Calculated bulk modulus and minimum optical phonon frequency of crystals of space group Pmn2_1

The table below gives bulk modulus and minimum optical phonon frequency for 10 crystals of space group Pmn2_1, calculated with MACE-MPA-0 using MACE.

```
crystal	bulk modulus (GPa)	min. optical phonon at Γ (cm⁻¹)
ZrHfAs4	109	75.5
TiVCo2Si2	192	120.3
Fe2SiGe	137	122.2
FeCoB2	261	183.9
AlCo2Sb	135	90.3
VNiAs2	110	82.9
ScNbB2	190	165.4
NiCuAgSn	105	58.4
NbCo2MoSi2	245	127.5
Sc2ZrPbO6	146	67.5
```

As a rule, the minimum optical phonon frequency is higher where the bulk modulus is higher. This is a tendency, not a strict law. Compare Sc2ZrPbO6 with AlCo2Sb. Although Sc2ZrPbO6 has the higher bulk modulus (146 GPa, against 135 GPa), its minimum optical phonon frequency of 67.5 cm⁻¹ is lower than the 90.3 cm⁻¹ of AlCo2Sb. FeCoB2 has the highest minimum optical phonon frequency in the table, at 183.9 cm⁻¹. The lowest minimum optical phonon frequency belongs to NiCuAgSn, at 58.4 cm⁻¹.